A table of crystals that contain germanium and their Poisson's ratio, longitudinal speed of sound and bulk modulus

The table below lists the Poisson's ratio, longitudinal speed of sound and bulk modulus of 12 crystals that contain germanium. All values were calculated with PET-MAD-S 1.6 in UPET.

```
crystal             Poisson's ratio  longitudinal speed of sound (km/s)  bulk modulus (GPa)
K6Au2Si3Ge5 (Pm)              0.273                                3.20                  22
Ta2Si2Ge3C (Cmm2)             0.424                                3.72                  93
MgGeSbAs (P-4)                0.303                                4.19                  48
Sr2Al3Ge3PbH3 (R3)            0.224                                4.24                  46
PtWGe2 (Heusler)              0.348                                4.57                 208
ZnCu2GeS4 (Aem2)              0.313                                5.19                  75
Zr4GeAs7 (Pm)                 0.245                                5.20                 103
MgCdGe2P4 (I-4)               0.290                                5.47                  68
TaWSi3Ge (Cm)                 0.171                                5.95                 169
CaMoGeO6 (P312)               0.312                                6.30                 115
WMoSi2Ge2 (Amm2)              0.174                                6.42                 184
W3MoSi7Ge (Pmm2)              0.161                                6.71                 195
```

The highest bulk modulus belongs to PtWGe2 (208 GPa), and the lowest to K6Au2Si3Ge5 (22 GPa). Crystals with a higher longitudinal speed of sound mostly have a higher bulk modulus as well. The trend is not followed by CaMoGeO6 and PtWGe2. The longitudinal speed of sound of CaMoGeO6 is higher (6.30 km/s, against 4.57 km/s for PtWGe2), while the bulk modulus of CaMoGeO6, at 115 GPa, is lower than the 208 GPa of PtWGe2. Likewise, Sr2Al3Ge3PbH3 has a higher longitudinal speed of sound than Ta2Si2Ge3C (4.24 km/s and 3.72 km/s), and still its bulk modulus (46 GPa) is lower than that of Ta2Si2Ge3C (93 GPa).